# Calculated values: density, mean nearest-neighbour distance and lattice parameter b of crystals of space group Fmm2

Listed below are the density, mean nearest-neighbour distance and lattice parameter b of 10 crystals of space group Fmm2. All values were calculated with PBE+D3(BJ) in GPAW 26.7.0.

\begin{tabular}{lrrr}
\hline
crystal & density (g/cm³) & mean nearest-neighbour distance (Å) & b (Å) \\
\hline
Cu2WSe2S2 & 5.84 & 2.2977 & 7.8148 \\
BP & 2.20 & 1.8456 & 7.1304 \\
AlIn3Bi2Sb2 & 7.77 & 2.9256 & 9.5721 \\
Cs2Cu2Br3Cl3 & 4.31 & 2.5603 & 10.7012 \\
Al3InBi2Sb2 & 6.65 & 2.8138 & 8.8714 \\
Cs2Au2Br3Cl3 & 5.17 & 2.6990 & 11.0345 \\
Cu2SnP2Cl2 & 4.36 & 2.3393 & 7.8933 \\
ZnAl2P2I2 & 3.88 & 2.4163 & 8.0820 \\
ZrHf2TiBr4N4 & 5.91 & 2.2739 & 8.1371 \\
Cs2Ag2Br3Cl3 & 4.59 & 2.7491 & 10.7240 \\
\hline
\end{tabular}

- Of all entries, Cs2Au2Br3Cl3 has the largest lattice parameter b and BP the smallest lattice parameter b, with 11.0345 Å and 7.1304 Å.
- As a tendency, a larger lattice parameter b is found together with a larger mean nearest-neighbour distance.
- One exception is AlIn3Bi2Sb2, whose mean nearest-neighbour distance (2.9256 Å) is larger than that of Cs2Au2Br3Cl3 (2.6990 Å) while its lattice parameter b (9.5721 Å) is smaller than that of Cs2Au2Br3Cl3 (11.0345 Å).